Calculated volume per atom and density for 10 crystals of three elements are given in the table. The calculations used BLYP as implemented in VASP 6.6.1. Unlike the other columns, the mean atomic mass is taken from the formula rather than from any calculation.

| crystal | mean atomic mass (u) | volume per atom (Å³) | density (g/cm³) |
|---|---|---|---|
| Li2RuN2 (P-3m1) | 29 | 9.22 | 5.15 |
| LiTaO3 (R3c) | 47 | 11.14 | 7.03 |
| SrVO3 (cubic perovskite) | 37 | 11.90 | 5.21 |
| KNbO3 (cubic perovskite) | 36 | 13.41 | 4.46 |
| KTaO3 (cubic perovskite) | 54 | 13.43 | 6.63 |
| BaTiO3 (P1) | 47 | 14.22 | 5.45 |
| BaTiO3 (Amm2) | 47 | 14.28 | 5.42 |
| LaRhGe3 (I4mm) | 92 | 21.60 | 7.07 |
| Ga2CoS4 (I-4) | 47 | 22.53 | 3.44 |
| CsSnI3 (cubic perovskite) | 126 | 54.15 | 3.88 |

At the upper end of the volume per atom values is CsSnI3 with 54.15 Å³. At the lower end is Li2RuN2 with 9.22 Å³. As a rule, though not without exceptions, a larger volume per atom goes together with a higher mean atomic mass in this table. This does not hold for Ga2CoS4 and KTaO3. Although the volume per atom of Ga2CoS4 is larger (22.53 Å³ compared with 13.43 Å³), its mean atomic mass is lower (47 u compared with 54 u). KNbO3 and LiTaO3 form a further exception: KNbO3 has the larger volume per atom (13.41 Å³ against 11.14 Å³), yet its mean atomic mass of 36 u is lower than the 47 u of LiTaO3. The 6 crystals that contain oxygen have a mean volume per atom of 13.06 Å³, against 26.88 Å³ for the others.

The densities from BLYP are usually slightly too low, since its volumes are slightly larger than measured.